### Computed band gaps for a set of crystals of space group P-42m

For 9 crystals of space group P-42m, the band gaps were computed with r2SCAN+rVV10. The program used was VASP. The table summarises the results. All structures had been relaxed beforehand, using PBE. The column of mean atomic masses requires no calculation of this kind, since it is determined by the formula alone.

```
crystal,band gap (eV),mean atomic mass (u)
Ga2FeTe4,0.27,100.81
ZrHf2TiO8,3.83,52.01
Hf2TiGeO8,3.25,50.46
Zr3HfO8,4.67,48.35
Zr3HfSe8,0.81,90.33
Mg7MnAs4,0.00,43.73
Hf2TiNbO8,0.00,52.15
Zr3HfS8,1.24,59.05
KNaCu2Mo2N4,0.00,43.71
```

The band gap does not follow the mean atomic mass in any clear way here. Although ZrHf2TiO8 and Hf2TiNbO8 have almost equal mean atomic mass, 52.01 u and 52.15 u, their values of band gap are clearly different, 3.83 eV and 0.00 eV. The series Zr3HfO8 4.67 eV, Zr3HfS8 1.24 eV, Zr3HfSe8 0.81 eV is instructive. Only one element changes, moving down a group of the periodic table, and the band gap falls at every step.